The table lists the mean nearest-neighbour distance, density of states near the Fermi level and work function of 12 films with (111) faces. All values were calculated with PBEsol in VASP.

```
crystal	crystal structure	film	mean nearest-neighbour distance (Å)	DOS within 0.2 eV of the Fermi level (states/eV per atom)	work function (eV)
Ag2Au3(111)	–	12 Å, Ag at the surface	2.8681	0.29	4.7
VZn3(111)	Cu3Au type	6.5 Å	2.6176	1.43	4.4
ScIn3(111)	–	13 Å, In at the surface	3.0717	0.55	4.1
ZnPt3(111)	–	9 Å, Zn at the surface	2.7025	0.96	5.3
Ni2Rh3(111)	–	11 Å, Ni at the surface	2.5493	1.80	4.9
NiSi2(111)	fluorite	15.6 Å	2.3170	0.33	4.6
In3Ag(111)	–	9 Å, Ag at the surface	2.9226	0.36	4.1
Fe3Ni(111)	Cu3Au type	8.1 Å	2.4547	1.30	5.1
Ti2Ni(111)	antifluorite	10.0 Å	2.4791	1.75	3.0
Zr(111)	fcc	5.1 Å	2.9561	1.91	4.2
Au(111)	–	13 Å, Au at the surface	2.7356	0.27	5.1
AgW3(111)	–	7 Å, Ag at the surface	2.6154	0.94	4.3
```

The highest density of states near the Fermi level belongs to Zr(111). The lowest density of states near the Fermi level belongs to Au(111). The density of states near the Fermi level does not follow the work function in any clear way here. 3 crystals in the table contain silver. Their mean density of states near the Fermi level is 0.53 states/eV per atom. The mean for the other crystals is 1.14 states/eV per atom.